Bismuth-doped crystals, change in volume per atom and distance to the site's neighbours from calculation

The table lists the calculated change in volume per atom and distance to the site's neighbours of 13 bismuth-doped crystals, obtained with MACE-MPA-0 in MACE 0.3.16.

| crystal | crystal structure | defect | change in volume (%) | mean distance to neighbours (Å) |
|---|---|---|---|---|
| BaLi4Se2I2 | P4/mmm | Bi-doped, cell of 36 atoms | 0.6 | 2.72 |
| CaPbS2 | R-3m | Bi-doped, cell of 28 atoms | 0.9 | 2.87 |
| TaNbN2 | P-6m2 | Bi-doped, cell of 48 atoms | 1.4 | 2.39 |
| Cd3HgSeS3 | R3m | Bi-doped, cell of 32 atoms | 1.5 | 2.77 |
| ZnSnO3 | C2/m | Bi-doped, cell of 30 atoms | 1.5 | 2.29 |
| MgTe | wurtzite | Bi-doped, cell of 36 atoms | 1.5 | 3.12 |
| Mg2ZnCdO4 | R3m | Bi-doped, cell of 32 atoms | 2.4 | 2.46 |
| Mg2InCuS4 | I-42m | Bi-doped, cell of 32 atoms | 3.0 | 2.76 |
| Zr3HfO8 | Pmm2 | Bi-doped, cell of 24 atoms | 4.0 | 2.29 |
| ZrHfTi2N4 | C2/m | Bi-doped, cell of 32 atoms | 4.6 | 2.38 |
| ZrGeO4 | I4_1/a | Bi-doped, cell of 24 atoms | 5.4 | 2.13 |
| Ba2SrTi3O9 | P3m1 | Bi-doped, cell of 30 atoms | 5.6 | 2.18 |
| Si5GeN8 | I-4 | Bi-doped, cell of 28 atoms | 6.4 | 2.23 |

The change in volume per atom broadly runs against the distance to the site's neighbours: crystals whose distance to the site's neighbours is larger mostly have a smaller change in volume per atom. Although the distance to the site's neighbours of Bi-doped MgTe is larger than that of Bi-doped BaLi4Se2I2 (3.12 Å against 2.72 Å), its change in volume per atom is larger (1.5 % against 0.6 %).